We start from 11 crystals of space group C2. For each of them the table gives the transverse speed of sound and volume per atom, calculated at the SevenNet-l3i5 level with SevenNet 0.13.0.

```
crystal	transverse speed of sound (km/s)	volume per atom (Å³)
Cs2AlGaS4	1.4	32.9
MgZnHg2Se4	1.6	28.0
SiGe3S8	2.3	24.4
Sc4SeS2O3	3.0	16.5
TiGe2O6	2.3	16.3
Ge2SnO6	2.0	15.6
Al3SbAs2O12	2.5	15.0
LaLuNb2O8	2.6	13.2
Y2TaNbO8	3.1	12.7
B3SbO6	2.9	11.8
B3AsO6	3.3	11.3
```

Crystals with a higher transverse speed of sound mostly have a smaller volume per atom, although this is a tendency rather than a strict rule. A counterexample is found in Sc4SeS2O3 and Al3SbAs2O12: 3.0 km/s against 2.5 km/s in transverse speed of sound, so Sc4SeS2O3 has the higher transverse speed of sound, but 16.5 Å³ against 15.0 Å³ in volume per atom, so its volume per atom is larger. The volume per atom ranges from 11.3 Å³ for B3AsO6 to 32.9 Å³ for Cs2AlGaS4.